## Computed energy of the first bright exciton and exciton binding energy of selected crystals that contain tantalum

The table below lists the energy of the first bright exciton and exciton binding energy of 7 crystals that contain tantalum, calculated with HSE06+BSE in VASP. The crystal structures had been relaxed with r2SCAN before these calculations. The mean atomic mass is taken from the formula of each crystal, not from the calculations.

```
crystal    structure  first bright exciton (eV)  mean atomic mass (u)  binding energy of the lowest direct exciton (eV)
Ba2TaInO6      Fm-3m                        5.2                  66.6                                               1.2
Na3TaSe3S        R3m                        1.9                  64.9                                               2.3
TaNbIn2O8         P2                        4.6                  52.6                                               0.6
Ba3TaNbO8        R3m                        5.1                  62.6                                               1.2
Sc2TaNbO8         P2                        4.8                  41.0                                               0.7
YTaO4           C2/c                        5.3                  55.6                                               0.9
YTaO4           P2/c                        5.4                  55.6                                               1.1
```

The exciton binding energy and the mean atomic mass tend to rise together: a larger exciton binding energy usually comes with a higher mean atomic mass. For Na3TaSe3S (exciton binding energy 2.3 eV, mean atomic mass 64.9 u) and Ba2TaInO6 (exciton binding energy 1.2 eV, mean atomic mass 66.6 u), the tendency fails: the larger exciton binding energy belongs to Na3TaSe3S, yet its mean atomic mass is lower. The exciton binding energy ranges from 0.6 eV for TaNbIn2O8 to 2.3 eV for Na3TaSe3S. Among the 3 crystals that contain niobium, the exciton binding energy averages 0.8 eV, while the others average 1.4 eV.